For 8 crystals that contain barium, the table gives transverse speed of sound and formation energy. The values come from MACE-MPA-0 calculations that I run in MACE 0.3.16.

```
crystal              transverse speed of sound (km/s)  formation energy (eV/atom)
BaAu2SnO4 (P-3m1)                                 1.5                     -1.1154
Ba3ZnO (Pm-3m)                                    1.8                     -1.0511
Ba3ZrSn2O9 (P4/mmm)                               3.5                     -2.6798
Ba2Sn3 (Immm)                                     1.5                     -0.5862
Ba2Zr3PbO9 (P4/mmm)                               3.5                     -3.0998
BaSrI2O (Ima2)                                    1.4                     -2.3204
BaCaTa2O6 (P4/mmm)                                2.8                     -2.9569
Ba2La2CuO6 (I4/mmm)                               2.6                     -2.6305
```

The formation energy ranges from -3.0998 eV/atom for Ba2Zr3PbO9 up to -0.5862 eV/atom for Ba2Sn3. The transverse speed of sound and the formation energy mostly run against each other. A higher transverse speed of sound usually comes with a lower formation energy. Ba3ZnO and BaSrI2O go against this: Ba3ZnO has the higher transverse speed of sound (1.8 km/s against 1.4 km/s), yet its formation energy is higher, -1.0511 eV/atom against -2.3204 eV/atom. The mean formation energy is -1.4605 eV/atom among the crystals that contain tin (there are 3) and -2.4117 eV/atom among the others.